Minimum direct gaps of crystals of two elements

Below are 8 crystals of two elements. The minimum direct gaps shown for them are revTPSS results from VASP. All structures had already been relaxed with r2SCAN. The values here were calculated on those structures. The mean atomic mass is the exception among the columns. It follows from the formula alone.

```
crystal             mean atomic mass (u)  minimum direct gap (eV)
Sc2O3 (Ia-3)                          28                      4.0
GeC (zinc blende)                     42                      3.3
Y2Se3 (R-3c)                          83                      2.3
HgP4 (P2_1/c)                         65                      0.8
InP (zinc blende)                     73                      0.7
GaAs (wurtzite)                       72                      0.7
GaAs (zinc blende)                    72                      0.7
Na3P (P6_3/mmc)                       25                      0.6
```

In the table, Sc2O3 has the largest minimum direct gap. That value is 4.0 eV. At the other end sits Na3P, with 0.6 eV. Does the minimum direct gap follow the mean atomic mass? In this table, not in any clear way. 3 of the crystals contain phosphorus. Their average minimum direct gap comes to 0.7 eV. The other crystals average 2.2 eV.